The band gap and mean nearest-neighbour distance of crystals that contain cadmium from calculation

Calculations with Quantum ESPRESSO at the PBEsol+D3(BJ) level supply the band gap and mean nearest-neighbour distance of the 8 crystals that contain cadmium assembled in the table. Only the mean atomic mass is independent of the calculations, being determined by the formula alone.

```
crystal	structure	band gap (eV)	mean atomic mass (u)	mean nearest-neighbour distance (Å)
Cd4SiGeO8	P3m1	1.130	48.5	1.8706
ZnCdSe2	P-4m2	0.797	83.9	2.4695
CdO	rock salt	0.000	64.2	2.3344
CdZnS2	P-4m2	1.442	60.5	2.3550
CdS	wurtzite	1.109	72.2	2.5013
CdS	zinc blende	1.028	72.2	2.5019
ZnCdTe2	P-4m2	0.966	108.2	2.6496
CdF2	fluorite	2.965	50.1	2.3167
```

On the whole, the mean atomic mass and the band gap move in opposite directions: where the mean atomic mass is higher, the band gap is usually smaller. One pair that goes against it is ZnCdTe2 and CdO. Although ZnCdTe2 has the higher mean atomic mass, 108.2 u compared with 64.2 u, its band gap of 0.966 eV is larger than the 0.000 eV of CdO. At one end of the range of band gaps stands CdF2 with 2.965 eV, at the other CdO with 0.000 eV.